# Results for crystals that contain chlorine (effective hole mass and band gap)

What follows are calculated effective hole mass and band gap for 12 crystals that contain chlorine. I did the calculations in GPAW 26.7.0 at the LDA level. The column with the mean atomic mass is taken from the formula, not from the calculations.

| crystal | hole mass (mₑ) | band gap (eV) | mean atomic mass (u) |
|---|---|---|---|
| CsPb2Cl5 (I4/mcm) | 1.653 | 3.6 | 90.6 |
| Li6MgCl8 (Fm-3m) | 1.092 | 6.1 | 23.3 |
| Rb2LiBiCl6 (P4/mmm) | 0.195 | 1.3 | 60.0 |
| LiCl (rock salt) | 1.197 | 6.5 | 21.2 |
| CsTlCl3 (Fm-3m) | 0.469 | 0.4 | 88.7 |
| Li4Cl3F (Pm-3m) | 1.396 | 5.5 | 19.1 |
| CdSn2Cl6 (P-31m) | 0.603 | 1.4 | 62.5 |
| Cs2LiLuCl6 (R-3m) | 1.681 | 5.1 | 66.0 |
| RbNaPb2Cl6 (P4/mmm) | 0.135 | 1.4 | 73.6 |
| Li5AgCl6 (C2/m) | 1.605 | 3.5 | 29.6 |
| BiClO (P4/nmm) | 0.987 | 2.5 | 86.8 |
| CsPbCl3 (cubic perovskite) | 0.138 | 1.4 | 89.3 |

The spread in effective hole mass is set by Cs2LiLuCl6, at 1.681 mₑ, and RbNaPb2Cl6, at 0.135 mₑ. Where the effective hole mass is larger, the band gap is mostly larger as well. Compare CsPb2Cl5 with Li6MgCl8. The effective hole mass of CsPb2Cl5 is 1.653 mₑ, that of Li6MgCl8 1.092 mₑ, but the band gap of CsPb2Cl5, 3.6 eV, is smaller than that of Li6MgCl8, 6.1 eV. Split by whether they contain lithium, the crystals give mean effective hole masses of 1.194 mₑ (those 6) and 0.664 mₑ (the rest).